Calculated band gap, mean nearest-neighbour distance and density across crystals of space group Pbcm

Here are 8 crystals of space group Pbcm with their band gap, mean nearest-neighbour distance and density. None of these numbers were measured. They come from PBEsol calculations run in VASP 6.6.1.

| crystal | band gap (eV) | mean nearest-neighbour distance (Å) | density (g/cm³) |
|---|---|---|---|
| NaHS | 3.01 | 1.8380 | 1.888 |
| NaHO | 3.40 | 1.4350 | 2.327 |
| RbCSN | 4.04 | 1.7692 | 2.618 |
| NaHSe | 2.20 | 1.9619 | 3.040 |
| KAsO2 | 3.67 | 1.9778 | 3.384 |
| VAgSeO5 | 0.39 | 1.7797 | 4.990 |
| AlAg | 0.00 | 2.6917 | 6.931 |
| Mn4BC | 0.00 | 2.0819 | 8.005 |

Sort the crystals by density, and the mean nearest-neighbour distance mostly climbs along with it. The tendency does not hold for RbCSN and NaHS. With 2.618 g/cm³ against 1.888 g/cm³, RbCSN has the higher density, but with 1.7692 Å against 1.8380 Å, its mean nearest-neighbour distance is smaller.

At the top for mean nearest-neighbour distance stands AlAg, with 2.6917 Å. At the bottom stands NaHO, with 1.4350 Å. The mean nearest-neighbour distance climbs steadily in the series NaHO 1.4350 Å, NaHS 1.8380 Å, NaHSe 1.9619 Å. Each step replaces one element with the next one down the same group.